## Calculated distance to the site's neighbours and density of states near the Fermi level of point defects in crystals that contain sulfur

This section turns to 10 point defects in crystals that contain sulfur, whose distance to the site's neighbours and density of states near the Fermi level were computed with r2SCAN as implemented in VASP and are listed in the table that follows.

| crystal | crystal structure | defect | mean distance to neighbours (Å) | DOS within 0.4 eV of the Fermi level (states/eV per atom) |
|---|---|---|---|---|
| Cd3SeS2 | P-3m1 | 25% Bi | 3.1509 | 0.11 |
| TiSnSe2S2 | – | 16.7% Bi, sheet | 2.7958 | 0.20 |
| Co3Pb2S2 | R-3m | 12.5% Al | 2.7147 | 0.45 |
| NbWTe2S2 | – | 16.7% Ta, sheet | 2.6197 | 0.57 |
| NiS | R3m | 16.7% Cl | 2.5901 | 0.63 |
| Ge3C2S2 | P3 | Sb-doped, cell of 28 atoms | 2.5612 | 0.10 |
| Nb2CS2 | – | 12.5% P, sheet | 2.5311 | 0.28 |
| Zr2CS | P6_3/mmc | Sc-doped, cell of 32 atoms | 2.3416 | 0.21 |
| CuAsS | Pnma | 25% P | 2.3018 | 0.08 |
| Co2CuS4 | spinel | 12.5% Si | 2.2868 | 0.42 |

No clear relation between the distance to the site's neighbours and the density of states near the Fermi level emerges from these results. The largest distance to the site's neighbours in the table is found for Cd3SeS2 with 25% Bi, namely 3.1509 Å, and the smallest for Co2CuS4 with 12.5% Si, namely 2.2868 Å.